For 9 crystals of two elements, the volume per atom and density were calculated with PBEsol using CP2K 2026.2, and the results are collected in the following table.

| crystal | structure | volume per atom (Å³) | density (g/cm³) |
|---|---|---|---|
| TiO | CsCl type | 9.0 | 5.92 |
| CuPd | Cmmm | 13.4 | 10.53 |
| NbIr | P4/mmm | 15.4 | 15.34 |
| NbRu | P4/mmm | 15.7 | 10.29 |
| TaS2 | CdI2 type | 18.7 | 7.25 |
| GeSe | rock salt | 22.2 | 5.68 |
| ZnSe | zinc blende | 22.8 | 5.27 |
| TiSe | Cm | 23.3 | 4.52 |
| InP | wurtzite | 25.7 | 4.71 |

- The values of density span the interval between TiSe, at 4.52 g/cm³, and NbIr, at 15.34 g/cm³.
- As a rule, though not without exceptions, the crystals whose volume per atom is larger are those whose density is lower.
- Not every pair follows this rule. With 15.4 Å³ against 9.0 Å³, NbIr has a larger volume per atom than TiO, but its density is higher: 15.34 g/cm³ compared with 5.92 g/cm³.
- The higher density of NbIr compared with TiO comes from its heavier atoms. Their mean mass is 143 u, against 32 u for TiO, which outweighs the larger volume per atom of NbIr.
- A similar volume per atom does not guarantee a similar density. For NbIr the two values are 15.4 Å³ and 15.34 g/cm³, and for NbRu they are 15.7 Å³ and 10.29 g/cm³.